The elastic constant C44 and volume per atom given below for 10 crystals of three elements were obtained from PET-MAD-S 1.6+D3(BJ) calculations performed with UPET.

| crystal | structure | C44 (GPa) | volume per atom (Å³) |
|---|---|---|---|
| CdPtCl6 | R-3m | 4.6 | 29.897 |
| ScSbI6 | R3 | 5.3 | 39.443 |
| CsSnBr3 | cubic perovskite | 5.5 | 38.783 |
| Li3BiTe3 | R3c | 9.0 | 27.741 |
| Bi4Te3Se3 | R-3m | 19.7 | 31.693 |
| Al3Ga2As5 | R3m | 35.4 | 22.524 |
| AlGa2Sb3 | I-4m2 | 35.9 | 28.640 |
| Al5AsP4 | R3m | 41.1 | 20.688 |
| TiSiC2 | P6_3mc | 80.0 | 11.609 |
| YSc4N5 | I4/mmm | 157.9 | 11.867 |

ScSbI6 shows the largest volume per atom of all entries, 39.443 Å³. At the other end of the range lies TiSiC2, with 11.609 Å³. Crystals with a larger volume per atom generally have a lower elastic constant C44, although the trend is not without exceptions. A comparison of CsSnBr3 and CdPtCl6 runs against this tendency. CsSnBr3 has the larger volume per atom of the two (38.783 Å³ against 29.897 Å³), while its elastic constant C44 (5.5 GPa) is higher than that of CdPtCl6 (4.6 GPa).